The table lists 6 cadmium interstitials with their defect formation energy and gap between filled and empty levels, calculated with PBE in VASP.

```
crystal	crystal structure	defect	defect formation energy (eV)	gap between filled and empty levels (eV)
CdO	zinc blende	Cd interstitial, cell of 33 atoms	3.59	0.0
MgZn3Cd2O6	C2	Cd interstitial, cell of 37 atoms	2.68	0.1
Zn4Cd3HgSe8	R3m	Cd interstitial, cell of 33 atoms	1.49	0.1
CdHgSeS	R3m	Cd interstitial, cell of 29 atoms	1.04	0.4
Mg3CdTe4	P-43m	Cd interstitial, cell of 33 atoms	1.70	0.5
CdPtF6	R-3	Cd interstitial, cell of 33 atoms	-0.17	1.1
```

Comparing any two crystals, the one with the higher defect formation energy usually has the smaller gap between filled and empty levels. The Cd interstitial in Mg3CdTe4 and the Cd interstitial in Zn4Cd3HgSe8 go against this tendency: the Cd interstitial in Mg3CdTe4 has the higher defect formation energy (1.70 eV against 1.49 eV), yet its gap between filled and empty levels, 0.5 eV, is larger than that of the Cd interstitial in Zn4Cd3HgSe8, 0.1 eV. Among these crystals, the Cd interstitial in CdPtF6 has the lowest defect formation energy, −0.17 eV, while that of the Cd interstitial in CdO is highest, 3.59 eV.